### Band gap and Debye temperature for a set of crystals of space group Imm2 that contain phosphorus

The table lists the band gap and Debye temperature of 8 crystals of space group Imm2 that contain phosphorus, calculated with PBEsol in Quantum ESPRESSO. Mean atomic masses are derived from the formulae and do not result from the calculations.

\begin{tabular}{lrrr}
\hline
crystal & band gap (eV) & mean atomic mass (u) & elastic Debye temperature (K) \\
\hline
Al2GaP3 & 1.5 & 36.10 & 489.76 \\
B3PN2 & 0.5 & 15.24 & 1445.62 \\
Al3AsP2 & 1.3 & 36.30 & 470.09 \\
AlGaInP3 & 1.4 & 50.74 & 391.65 \\
Al3As2P & 1.3 & 43.63 & 420.95 \\
GaIn2P3 & 0.8 & 65.38 & 330.32 \\
Al2GaBi2P & 0.0 & 95.44 & 241.23 \\
BaSrLi2P2 & 1.0 & 50.13 & 353.47 \\
\hline
\end{tabular}

The Debye temperature of B3PN2, 1445.62 K, is the maximum of the set. The minimum, 241.23 K, belongs to Al2GaBi2P. A higher Debye temperature is mostly accompanied by a lower mean atomic mass. For AlGaInP3 and BaSrLi2P2 the trend does not hold: AlGaInP3 has the higher Debye temperature (391.65 K, 353.47 K for BaSrLi2P2), and its mean atomic mass of 50.74 u is higher than the 50.13 u of BaSrLi2P2.